The band gaps of crystals that contain tellurium

The band gaps of 11 crystals that contain tellurium were calculated with HSE06@PBE by means of GPAW. The values are reported in the table below. The structures used here had previously been relaxed with r2SCAN. The mean atomic mass given in the table is not a result of the calculations but follows directly from the formula.

```
crystal     structure  band gap (eV)  mean atomic mass (u)
BaNaLaTeO6      F-43m            5.5                  52.3
Sr4Te3S         Pm-3m            2.7                  95.7
Mg2TeSe           R3m            2.5                  63.8
Ba4Te3S         Pm-3m            2.4                 120.5
Zn7HgTe8           Pm            1.6                 104.9
Zn6Te4SeS          P3            1.6                  84.5
ZnIn2Te4          I-4            1.5                 115.1
ZnHgSnTe3          Cm            1.1                 127.9
ZnCdHgTe3        Imm2            1.0                 126.9
ZnCdHgTe3        P3m1            0.9                 126.9
GeTe         P6_3/mmc            0.6                 100.1
```

The mean atomic mass and the band gap are broadly related in the opposite sense, a higher mean atomic mass usually going with a smaller band gap. The tendency does not hold for Ba4Te3S and GeTe. Here Ba4Te3S has the higher mean atomic mass (120.5 u, against 100.1 u for GeTe), but its band gap, 2.4 eV, is larger than the 0.6 eV found for GeTe. A mean band gap of 1.3 eV is obtained for the 6 crystals that contain zinc, as compared with 2.7 eV for the others.